## Project table of crystals that contain chlorine with birefringence and volume per atom

Below are calculated birefringence and volume per atom for 9 crystals that contain chlorine. The method throughout is r2SCAN+D3(BJ), and the code is the unnamed code.

| crystal | birefringence, extraordinary less ordinary index | volume per atom (Å³) |
|---|---|---|
| Ag4Br3Cl (P-43m) | 0.0000 | 28.9 |
| Ag4BrCl3 (P-43m) | 0.0000 | 27.1 |
| AgCl (zinc blende) | 0.0000 | 26.3 |
| SrCl2 (fluorite) | 0.0000 | 28.0 |
| BaClF (P4/nmm) | −0.0116 | 23.1 |
| SrClF (P4/nmm) | −0.0174 | 19.5 |
| CaClF (P4/nmm) | −0.0294 | 16.8 |
| CdCl2 (R-3m) | −0.1500 | 24.8 |
| CdCl2 (CdI2 type) | −0.1530 | 24.8 |

For CaClF -0.0294, SrClF -0.0174, BaClF -0.0116, where one element steps down its group, the birefringence climbs steadily from one member to the next. Where the volume per atom is larger, the birefringence is usually higher too. Take CdCl2 (CdI2 type) (volume per atom 24.8 Å³, birefringence -0.1530) and SrClF (volume per atom 19.5 Å³, birefringence -0.0174). The first has the larger volume per atom, but its birefringence is lower, which goes against the trend.